Minimum direct gap and elastic constant C11 for a set of crystals that contain oxygen

The table lists the minimum direct gap and elastic constant C11 of 13 crystals that contain oxygen, calculated with PBEsol in GPAW 26.7.0. The mean atomic mass is not a calculated result. It follows from the formula.

| crystal | structure | minimum direct gap (eV) | C11 (GPa) | mean atomic mass (u) |
|---|---|---|---|---|
| Cs3AgO | P6_3/mmc | 1.534 | 15.3 | 105 |
| CdSnO2 | I4mm | 0.877 | 101.5 | 66 |
| MgAl4PbO8 | F-43m | 2.838 | 225.4 | 33 |
| Zr2HfPb3O9 | P3m1 | 2.981 | 241.0 | 75 |
| ZrSeO | P4/nmm | 0.422 | 261.4 | 62 |
| Sr2CaMoO6 | Fm-3m | 2.107 | 261.6 | 41 |
| LaMg2TaO6 | R-3 | 4.320 | 276.3 | 46 |
| AlCuO2 | R-3m | 2.550 | 307.9 | 31 |
| ZrSnO3 | cubic perovskite | 1.675 | 328.4 | 52 |
| ZrHfO4 | I-4m2 | 4.249 | 353.4 | 56 |
| CaMgSi2O6 | R-3 | 5.242 | 356.6 | 22 |
| BSbO4 | I4_1/amd | 1.696 | 429.3 | 33 |
| MgSiO3 | R3c | 5.530 | 482.7 | 20 |

In most cases, a crystal whose mean atomic mass is higher has a lower elastic constant C11. ZrHfO4 and MgAl4PbO8 run against this tendency. ZrHfO4 has the higher mean atomic mass, 56 u against 33 u, but its elastic constant C11, 353.4 GPa, is higher than the 225.4 GPa of MgAl4PbO8. The highest elastic constant C11 belongs to MgSiO3 (482.7 GPa), the lowest elastic constant C11 to Cs3AgO (15.3 GPa).

Calculations of this kind do not show whether all of these crystals can be made. Some of them exist only on paper.